Listed are 9 crystals of three elements together with their volume per atom and effective electron mass. The values were calculated in SIESTA 5.4.2 with PBEsol+U.

| crystal | structure | volume per atom (Å³) | electron mass (mₑ) |
|---|---|---|---|
| Rb3VO8 | I-42m | 15.7 | 3.13 |
| V2MoO8 | Cmm2 | 12.9 | 0.85 |
| Na3AgO2 | R-3c | 15.8 | 0.65 |
| Li6ZnO4 | P4_2/nmc | 9.1 | 0.55 |
| TaNbO5 | Pmn2_1 | 13.9 | 0.51 |
| Li6CdO4 | P4_2/nmc | 10.0 | 0.51 |
| Li6HgO4 | P4_2/nmc | 10.2 | 0.50 |
| MgHfO3 | P4mm | 13.5 | 0.38 |
| CaSnO3 | R-3 | 13.6 | 0.37 |

The effective electron mass does not appear to follow the volume per atom in any systematic way for the crystals listed here. A mean volume per atom of 9.8 Å³ is found for the 3 entries that contain lithium, compared with 14.2 Å³ for the rest of the table.